Calculation record: density of states near the Fermi level and maximum shift of a host atom of oxygen interstitials

Listed below are 19 oxygen interstitials with their density of states near the Fermi level and maximum shift of a host atom, calculated in Quantum ESPRESSO at the PBE level.

| crystal | crystal structure | defect | DOS within 0.4 eV of the Fermi level (states/eV per atom) | max. shift of a host atom (Å) |
|---|---|---|---|---|
| NbSiC2 | P6_3mc | O interstitial, cell of 33 atoms | 0.36 | 0.102 |
| NbN | WC type | O interstitial, cell of 37 atoms | 0.11 | 0.150 |
| Ru | hcp | O interstitial, cell of 37 atoms | 0.85 | 0.151 |
| HfC | I4/mmm | O interstitial, −0.8% biaxial strain in the (001) plane, cell of 33 atoms | 0.14 | 0.199 |
| ZrTiC2 | R-3m | O interstitial, cell of 29 atoms | 0.19 | 0.222 |
| Rh | fcc | O interstitial, cell of 28 atoms | 1.41 | 0.228 |
| RhPb2 | I4/mcm | O interstitial, cell of 25 atoms | 0.54 | 0.230 |
| ZrHfCN | R3m | O interstitial, cell of 29 atoms | 0.21 | 0.284 |
| ZrN | rock salt | O interstitial, cell of 33 atoms | 0.33 | 0.292 |
| ZrTiN2 | R-3m | O interstitial, cell of 29 atoms | 0.35 | 0.299 |
| Hf3TaNb2C6 | P-3m1 | O interstitial, cell of 37 atoms | 0.29 | 0.300 |
| Au | bcc | O interstitial, cell of 33 atoms | 0.30 | 0.359 |
| Ta | bcc | O interstitial, cell of 33 atoms | 1.14 | 0.366 |
| CdAu3 | Cu3Au type | O interstitial, cell of 33 atoms | 0.30 | 0.370 |
| TiRu | CsCl type | O interstitial, cell of 33 atoms | 0.34 | 0.399 |
| Zn | hcp | O interstitial, cell of 37 atoms | 0.21 | 0.416 |
| PtSn | NiAs type | O interstitial, cell of 33 atoms | 0.38 | 0.433 |
| YB2 | P6/mmm | O interstitial, cell of 25 atoms | 0.29 | 0.435 |
| Ru3PbO8 | Cmmm | O interstitial, cell of 25 atoms | 0.63 | 0.747 |

The maximum shift of a host atom ranges from 0.102 Å for the O interstitial in NbSiC2 to 0.747 Å for the O interstitial in Ru3PbO8. In this set, the density of states near the Fermi level does not follow the maximum shift of a host atom in any clear way. Averaged over the 3 crystals that contain niobium, the maximum shift of a host atom is 0.184 Å. For the remaining crystals it is 0.339 Å.